Calculations with MACE-MPA-0 in MACE gave the volume per atom and estimated Vickers hardness listed here. The table holds 18 crystals of space group Cm that contain arsenic.

| crystal | volume per atom (Å³) | estimated Vickers hardness (GPa) |
|---|---|---|
| GaIn2As3 | 27.751 | 3.7 |
| AlGa2Sb2As | 27.738 | 4.2 |
| AlGaIn4As6 | 27.594 | 3.5 |
| Ga2In4SbAs2P3 | 26.947 | 3.8 |
| Al3In2SbAs4 | 26.625 | 3.8 |
| AlGa2InSbAs3 | 26.500 | 4.0 |
| Ga4Sb2AsP | 25.741 | 4.6 |
| AlGaInAs3 | 25.532 | 4.0 |
| Ga3InAs4 | 25.299 | 4.0 |
| Al5InAs5P | 23.739 | 5.0 |
| Al2Ga6As7P | 23.222 | 5.4 |
| Al2Ga4SbAs2P3 | 23.163 | 5.4 |
| Al4Ga2As5P | 23.128 | 5.2 |
| Al8As7P | 23.023 | 5.5 |
| Ga7InAs3P5 | 22.567 | 6.0 |
| Al4AsP3 | 21.270 | 6.4 |
| AlGa5AsP5 | 21.220 | 5.1 |
| GaB5Sb5As | 19.333 | 6.3 |

The highest estimated Vickers hardness in the table belongs to Al4AsP3. The lowest belongs to AlGaIn4As6. As a rule, a higher estimated Vickers hardness comes with a smaller volume per atom. The rule is not strict. AlGa2Sb2As and Al3In2SbAs4 are one exception. The estimated Vickers hardness of AlGa2Sb2As is higher (4.2 GPa against 3.8 GPa). But its volume per atom is larger (27.738 Å³ against 26.625 Å³).